Here we list 15 crystals that contain oxygen together with their band gaps. The values are results of PBE calculations that we run in VASP. The column for mean atomic mass comes from the formula alone.

```
crystal              band gap (eV)  mean atomic mass (u)
Hf3O (R-3c)                    0.0                   138
Li2Pt4BiAsO8 (P4mm)            0.5                    75
Ir2RuWO8 (Cmmm)                0.0                    66
Hf3SiO8 (Immm)                 2.7                    58
Hf2SiSnO8 (Cmmm)               1.8                    53
ReW2MoO12 (P4mm)               0.0                    53
In4GeO8 (C2/m)                 0.9                    51
LaCrO3 (P6_3/mmc)              0.0                    48
Ca3Cu2HgO6 (P2/m)              0.0                    45
ZrSi2PbO8 (Pmmm)               0.2                    40
Mg3ZrSn2O9 (P-3m1)             1.4                    36
LiLaTi2O6 (I-42m)              2.1                    34
Sc4S3O3 (P2/m)                 0.2                    32
Mg3CdO4 (R-3m)                 2.2                    31
LiFeO2 (I4_1/amd)              0.0                    24
```

Averaging the band gap gives 1.6 eV over the 3 crystals that contain silicon and 0.6 eV over the others. The mean atomic mass does not follow the band gap in any clear way here.

Expect the PBE band gaps to fall below measured ones in most cases.